### Table of band gaps for crystals that contain tin

Calculated with PBE0 in VASP: band gaps for 14 crystals that contain tin. Geometries come from an earlier relaxation with PBEsol. The mean atomic mass is fixed by the formula and is not a result of the runs.

| crystal | band gap (eV) | mean atomic mass (u) |
|---|---|---|
| Mg4GeSn (P4/mmm) | 0.99 | 48 |
| Cu6MoSnS8 (Pm) | 1.33 | 53 |
| Si2Sn (I4_1/amd) | 1.35 | 58 |
| Si4GeSn (C222_1) | 1.60 | 51 |
| SnPbBi2O6 (Pmm2) | 2.46 | 84 |
| TiGe2SnO6 (P4mm) | 2.85 | 41 |
| ZrTiSn2O6 (P4/mmm) | 2.90 | 47 |
| GeSnO4 (P2_1/c) | 3.30 | 43 |
| Ba2SrSn3O9 (Cmmm) | 3.38 | 57 |
| SnS2 (I-42d) | 3.63 | 61 |
| KLaSn2O6 (P4/mmm) | 3.82 | 51 |
| KSn2BiO6 (P4/mmm) | 4.07 | 58 |
| Ba2SnO4 (I4/mmm) | 5.12 | 65 |
| CsRbSnF6 (P3m1) | 8.57 | 50 |

Band gap is largest for CsRbSnF6 (8.57 eV) and smallest for Mg4GeSn (0.99 eV). Here mean atomic mass says little about band gap. Calculations like these say nothing on whether all the crystals can be made. Some of them exist only on paper.